The table reports minimum optical phonon frequency, maximum zone-centre phonon frequency without LO shift and volume per atom for 12 crystals of two elements. These values were not measured but calculated, with PET-OMat-S in UPET 0.3.1.

| crystal | structure | min. optical phonon at Γ (cm⁻¹) | max. phonon at Γ, no LO shift (cm⁻¹) | volume per atom (Å³) |
|---|---|---|---|---|
| Si13Ge | R3m | 58.28 | 502 | 20.6 |
| OsSi | P2_13 | 120.72 | 469 | 13.8 |
| Pt5B4 | P6_3/mmc | -37.02 | 411 | 11.8 |
| Al4In | I4/mmm | 32.49 | 280 | 18.7 |
| Co3Rh | R-3m | 92.66 | 253 | 11.9 |
| YNi3 | Cu3Au type | 96.12 | 232 | 14.2 |
| Ga8Pb3 | Immm | -31.28 | 220 | 23.4 |
| Ru6W | I4/mmm | 81.33 | 213 | 14.2 |
| GeSn2 | I-4m2 | 40.31 | 210 | 32.3 |
| PtRu7 | P4/mmm | -206.41 | 192 | 14.5 |
| LaGe2 | P6/mmm | 39.41 | 180 | 24.4 |
| TaNb | Cmmm | 107.55 | 160 | 18.3 |

Values of the minimum optical phonon frequency range from -206.41 cm⁻¹ for PtRu7 to 120.72 cm⁻¹ for OsSi. No clear relation between minimum optical phonon frequency and volume per atom is apparent in this table. In the table, negative phonon frequencies denote imaginary frequencies, which indicate that the structure is not stable in this form.